Here we look at 14 crystals that contain hydrogen. Their density, mean nearest-neighbour distance and minimum direct gap were calculated with r2SCAN+rVV10, using VASP 6.6.1, and are collected in the table.

```
crystal      structure  density (g/cm³)  mean nearest-neighbour distance (Å)  minimum direct gap (eV)
InHO2           Pmn2_1             6.17                                1.429                    2.573
Na2PtH4         I4/mmm             4.67                                1.878                    2.545
SnPHO3              Cc             4.00                                1.588                    3.975
K2PtH4          I4/mmm             3.72                                1.979                    3.002
SrHCl           P4/nmm             3.56                                2.676                    4.343
PdAs6H12O4        C2/m             3.28                                1.442                    1.289
SrAlSiH           P3m1             3.15                                2.108                    1.495
ScHO2           Cmc2_1             3.09                                1.537                    4.963
CaAlSiH           P3m1             2.31                                2.078                    1.452
PdH12N6O4         C2/m             2.25                                1.119                    0.259
CuH4C5SN3         P2_1             2.15                                1.230                    1.471
GeH4              C2/c             2.13                                1.294                    1.561
GeH4        P2_12_12_1             2.06                                1.523                    6.345
H4CN2O         P-42_1m             1.46                                1.079                    5.531
```

Comparing the minimum direct gap and the mean nearest-neighbour distance column, we find no clear trend between them.